We calculated maximum gap near the Fermi level, distance to the site's neighbours and change in volume per atom for 11 point defects in crystals that contain oxygen. The runs used PBE in SIESTA 5.4.2. Results are in the table.

\begin{tabular}{lrrrrr}
\hline
crystal & crystal structure & defect & max. gap near the Fermi level (eV) & mean distance to neighbours (Å) & change in volume (\%) \\
\hline
KLaO2 & R-3m & 14.3\% Zr & 3.764 & 2.20 & -3.56 \\
K2CaC2O6 & R-3m & 12.5\% Sr & 4.133 & 2.74 & -1.32 \\
SiBi12O20 & I23 & H-doped, cell of 33 atoms & 1.967 & 2.24 & -0.77 \\
HfO2 & P4\_2/nmc & 6.25\% F & 4.481 & 2.15 & 0.46 \\
TiO2 & Fd-3m & Ga-doped, cell of 24 atoms & 3.363 & 1.85 & 0.50 \\
CsReO4 & I4\_1/amd & Mo-doped, cell of 24 atoms & 3.957 & 1.79 & 0.60 \\
La3YO6 & Cm & 8.33\% N & 3.086 & 2.40 & 0.82 \\
Ta2O5 & Cmmm & 5\% F & 2.190 & 2.24 & 0.91 \\
ZrTiO4 & I-4m2 & Nb-doped, cell of 30 atoms & 2.490 & 2.02 & 1.46 \\
TiSiO4 & Cmmm & 12.5\% F & 1.507 & 2.09 & 2.09 \\
CdSnO3 & R32 & Bi-doped, cell of 30 atoms & 0.213 & 2.30 & 2.10 \\
\hline
\end{tabular}

The trend is negative. Crystals whose maximum gap near the Fermi level is larger usually show a smaller change in volume per atom. The trend fails for HfO2 with 6.25% F and KLaO2 with 14.3% Zr. Of the two, HfO2 with 6.25% F has the larger maximum gap near the Fermi level, at 4.481 eV against 3.764 eV. Yet its change in volume per atom of 0.46 % is larger than the -3.56 % of KLaO2 with 14.3% Zr. Bi-doped CdSnO3 has the largest change in volume per atom in the table, at 2.10 %. KLaO2 with 14.3% Zr has the smallest, at -3.56 %.